Poisson's ratio, shear modulus and transverse speed of sound for crystals that contain copper

The table lists 9 crystals that contain copper with their Poisson's ratio, shear modulus and transverse speed of sound, calculated with MACE-MPA-0 in MACE.

| crystal | Poisson's ratio | shear modulus (GPa) | transverse speed of sound (km/s) |
|---|---|---|---|
| MgCuP (Pnma) | 0.307 | 43.76 | 3.17 |
| TaAl5CuW (P4/mmm) | 0.309 | 73.55 | 3.05 |
| AlCuRu2 (Pmm2) | 0.337 | 75.59 | 2.91 |
| ZnCuSn2O6 (R3) | 0.371 | 48.10 | 2.70 |
| Al8CuPtIr2 (C222) | 0.335 | 53.62 | 2.66 |
| ZnCu5O6 (Amm2) | 0.338 | 34.49 | 2.42 |
| Y6FeCu3 (P-6) | 0.341 | 18.94 | 1.86 |
| Ti2CoCu (P4/mmm) | 0.424 | 21.08 | 1.80 |
| CuAg3SO (R3m) | 0.458 | 5.20 | 0.95 |

Where the transverse speed of sound is higher, the Poisson's ratio is mostly lower. ZnCuSn2O6 and ZnCu5O6 run against this. ZnCuSn2O6 has the higher transverse speed of sound (2.70 km/s against 2.42 km/s), but its Poisson's ratio, 0.371, is higher than the 0.338 of ZnCu5O6.